The table lists the calculated density of states near the Fermi level, volume per atom and Fermi velocity of 10 crystals of space group P6/mmm, obtained at the r2SCAN level with VASP. The column of mean atomic masses derived from the formulas, not from the calculations.

```
crystal  mean atomic mass (u)  DOS within 0.2 eV of the Fermi level (states/eV per atom)  volume per atom (Å³)  mean Fermi velocity (×10⁵ m/s)
CdN2                       47                                                       0.26                 17.74                            3.68
LiCu2                      45                                                       0.28                 12.34                           10.39
AgSn2                     115                                                       0.36                 24.16                            9.94
TlAs2                     118                                                       0.43                 23.08                           10.12
NbC2                       39                                                       0.43                  9.07                            8.41
CaSi2                      32                                                       0.49                 20.34                            7.02
NbAl2                      49                                                       0.58                 16.22                            4.25
BaTl2                     182                                                       0.74                 35.03                            5.81
LaAg2                     118                                                       0.77                 24.70                            4.57
ZrTi2                      62                                                       0.95                 19.34                            2.51
```

At one end of the range was BaTl2, with a volume per atom of 35.03 Å³. At the other was NbC2, with 9.07 Å³. Crystals with a larger volume per atom mostly had a higher mean atomic mass as well. A counterexample came from CaSi2 and NbAl2: with 20.34 Å³ the volume per atom of CaSi2 was larger than the 16.22 Å³ of NbAl2, but its mean atomic mass of 32 u was lower than 49 u.